Exercise: effective electron mass, formation energy and effective hole mass for a set of crystals that contain tin

In the table, 9 crystals that contain tin appear with their effective electron mass, formation energy and effective hole mass. Each value was calculated with rev-vdW-DF2 in Quantum ESPRESSO.

```
crystal,electron mass (mₑ),formation energy (eV/atom),hole mass (mₑ)
SrSnF4 (P4/nmm),0.687,-3.2215,2.25
CdSnIBr3 (Cm),0.545,-0.9747,1.12
CdSnI3Br (Cm),0.545,-0.8738,0.94
SnPbI4 (R-3m),0.329,-0.8701,0.86
Ge7SnSe6S2 (Pm),0.240,-0.2932,0.50
Ge4Sn4Te2Se5S (Pm),0.265,-0.3010,0.41
Sn8Te5S3 (Cm),0.176,-0.3529,0.31
ZnSnTe2 (R3m),0.318,-0.2495,0.28
SnS (Cmcm),0.205,-0.5904,0.12
```

As a rule, though not without exceptions, the crystals with the larger effective hole mass were also those with the larger effective electron mass. This did not hold for Ge7SnSe6S2 and ZnSnTe2. Although the effective hole mass was larger for Ge7SnSe6S2 (0.50 mₑ) than for ZnSnTe2 (0.28 mₑ), the effective electron mass of Ge7SnSe6S2 (0.240 mₑ) was smaller than that of ZnSnTe2 (0.318 mₑ). Of all entries, SrSnF4 had the largest effective electron mass (0.687 mₑ) and Sn8Te5S3 the smallest effective electron mass (0.176 mₑ). Taking only the 4 crystals that contain sulfur, we obtained a mean effective electron mass of 0.222 mₑ, compared with 0.485 mₑ for all others.